# Calculated density and volume per atom across crystals of space group P6_422

Calculations with PBE+D3(BJ) in CP2K supply the density and volume per atom of 6 crystals of space group P6_422, which the following table sets side by side. The formula alone fixes the mean atomic mass, so this column is not a computed result.

| crystal | mean atomic mass (u) | density (g/cm³) | volume per atom (Å³) |
|---|---|---|---|
| ZnS | 48.7 | 4.60 | 17.6 |
| ZnTe | 96.5 | 6.26 | 25.6 |
| GeO2 | 34.9 | 3.48 | 16.6 |
| ZnSe | 72.2 | 5.84 | 20.5 |
| ZnO | 40.7 | 6.23 | 10.9 |
| SiO2 | 20.0 | 2.41 | 13.8 |

Where the mean atomic mass is higher, the volume per atom tends to be larger too. With a mean atomic mass of 40.7 u, ZnO outranks GeO2 at 34.9 u. Its volume per atom, however, comes out smaller: 10.9 Å³ for ZnO against 16.6 Å³ for GeO2.

The mean volume per atom reaches 13.8 Å³ in the 3 crystals that contain oxygen and 21.2 Å³ in the remaining crystals. No crystal here has a volume per atom above that of ZnTe, 25.6 Å³, and none falls below that of ZnO, 10.9 Å³.